The band gap, bulk modulus, Poisson's ratio and shear modulus of 7 crystals that contain zirconium were computed with the unnamed code, using r2SCAN+D3(BJ), and are shown in the following table.

```
crystal     structure  band gap (eV)  bulk modulus (GPa)  Poisson's ratio  shear modulus (GPa)
ZrHfTiGeO8         P2           3.39              196.43             0.37                   55
ZrHf2Te2S4       C2/m           0.61               29.52             0.23                   20
ZrSe2       CdI2 type           0.60               34.38             0.22                   24
ZrHf2Se5S          Cm           0.80               34.57             0.21                   24
ZrHf2Se2S4       C2/m           1.06               35.71             0.22                   25
ZrTeSe          P-3m1           0.00               29.99             0.22                   21
ZrHf2PtS8         P-1           0.89               37.15             0.23                   25
```

On the whole, a higher bulk modulus goes together with a larger band gap in this table. One exception is ZrSe2. Its bulk modulus is higher than that of ZrHf2Te2S4 (34.38 GPa against 29.52 GPa), and still its band gap, at 0.60 eV, is smaller than that of ZrHf2Te2S4, at 0.61 eV. Averaged over the 4 crystals that contain selenium, the band gap is 0.61 eV. The remaining crystals give a mean of 1.63 eV. The band gap ranges from 0.00 eV for ZrTeSe to 3.39 eV for ZrHfTiGeO8.